What you see in the table are the transverse speed of sound, minimum optical phonon frequency, volume per atom and Poisson's ratio of 18 crystals of three elements, calculated with PET-OMat-S using UPET.

| crystal | transverse speed of sound (km/s) | min. optical phonon at Γ (cm⁻¹) | volume per atom (Å³) | Poisson's ratio |
|---|---|---|---|---|
| Cu3Ag3Sn2 (Amm2) | 1.415 | 48.1 | 17.16 | 0.3997 |
| NiIrGe (Pmn2_1) | 1.948 | 62.6 | 13.53 | 0.3825 |
| Cd2TeS (P-4m2) | 1.708 | 42.8 | 30.99 | 0.3430 |
| Mg3CdO4 (Cm) | 3.114 | 76.9 | 13.33 | 0.3408 |
| Mn2NiPd (P4/mmm) | 2.394 | 124.3 | 13.65 | 0.3376 |
| BaSrMg4 (P6_3mc) | 1.751 | 38.1 | 32.41 | 0.3344 |
| NiIrGe2 (Pmc2_1) | 2.357 | 86.8 | 14.83 | 0.3192 |
| HfPtSi (half-Heusler) | 2.510 | 178.2 | 18.85 | 0.3165 |
| Ta4Si3Ge (Pmmm) | 2.602 | -97.8 | 16.16 | 0.3024 |
| FePdRh2 (P4mm) | 2.812 | 97.1 | 14.00 | 0.2829 |
| ZrHf3N4 (Pm-3m) | 3.333 | 140.2 | 11.77 | 0.2742 |
| Al3PtRu2 (Cmmm) | 3.321 | 105.9 | 13.77 | 0.2695 |
| TiMn2Ga5 (I4/mmm) | 2.868 | 102.2 | 14.64 | 0.2672 |
| Ta3NbC4 (C2/m) | 3.727 | 84.1 | 11.28 | 0.2620 |
| VFeP (half-Heusler) | 4.483 | 312.9 | 12.62 | 0.2531 |
| NaLiCl2 (P4/mmm) | 2.855 | -71.4 | 20.40 | 0.2464 |
| W2MoC3 (P-6m2) | 4.382 | 139.2 | 10.52 | 0.2196 |
| Sc7InN8 (R-3m) | 5.287 | 72.6 | 11.72 | 0.2172 |

In general, a higher Poisson's ratio comes with a lower transverse speed of sound in this table, with some exceptions. Not every pair fits. For Mg3CdO4 the Poisson's ratio is 0.3408 and for HfPtSi it is 0.3165, so Mg3CdO4 is ahead there. Its transverse speed of sound, however, is higher: 3.114 km/s for Mg3CdO4, 2.510 km/s for HfPtSi. Group the crystals into those that contain nickel, 3 of them, and the others. The mean Poisson's ratio is 0.3464 for the first group and 0.2886 for the second.

The negative numbers in the frequency column aren't really negative. They stand for imaginary frequencies, and an imaginary frequency tells you the structure is not stable as it is built here.